For 10 arsenic-doped crystals that contain tin, we calculated the distance to the site's neighbours and change in volume per atom with r2SCAN, using VASP 6.6.1, and collect the results in the following table.

```
crystal     crystal structure                      defect  mean distance to neighbours (Å)  change in volume (%)
GeSn2Te2Se               P3m1  As-doped, cell of 24 atoms                             3.02                  -2.8
SnPbTeS                   R3m  As-doped, cell of 28 atoms                             3.00                  -1.8
SnS2                    Fd-3m  As-doped, cell of 24 atoms                             2.51                  -1.8
Si3Sn                   P-4m2  As-doped, cell of 32 atoms                             2.45                  -1.7
Si5Sn3                   Pmm2  As-doped, cell of 32 atoms                             2.47                  -1.5
Sn3Te2Se                P-3m1  As-doped, cell of 24 atoms                             2.94                  -1.3
Si2GeSn                   R3m  As-doped, cell of 28 atoms                             2.44                  -0.9
SiGe6Sn5                 P31m  As-doped, cell of 36 atoms                             2.67                   0.7
Si3Ge5Sn2                 R3m  As-doped, cell of 30 atoms                             2.57                   0.8
SiGeSn2                 P-4m2  As-doped, cell of 32 atoms                             2.71                   1.2
```

The change in volume per atom is largest for As-doped SiGeSn2 (1.2 %) and smallest for As-doped GeSn2Te2Se (-2.8 %). For these crystals, the change in volume per atom and the distance to the site's neighbours appear to vary independently of each other.